**Crystals of space group P4_12_12 compared by density, lattice parameter c, minimum direct gap and volume per atom**

For 6 crystals of space group P4_12_12, the density, lattice parameter c, minimum direct gap and volume per atom were computed at the r2SCAN level with the unnamed plane-wave code. The table gives the results.

| crystal | density (g/cm³) | c (Å) | minimum direct gap (eV) | volume per atom (Å³) |
|---|---|---|---|---|
| CO2 | 3.3 | 5.56 | 7.70 | 7.493 |
| SiO2 | 2.3 | 6.93 | 6.34 | 14.341 |
| LiAlO2 | 2.6 | 6.24 | 5.50 | 10.390 |
| LiScO2 | 2.7 | 6.58 | 4.87 | 12.853 |
| GeO2 | 3.9 | 7.11 | 4.20 | 14.718 |
| TeO2 | 5.9 | 7.70 | 3.50 | 15.067 |

TeO2 reaches the largest volume per atom in the table (15.067 Å³), while CO2 has the smallest (7.493 Å³). Every crystal holds the same place whether the table is sorted by lattice parameter c or by volume per atom.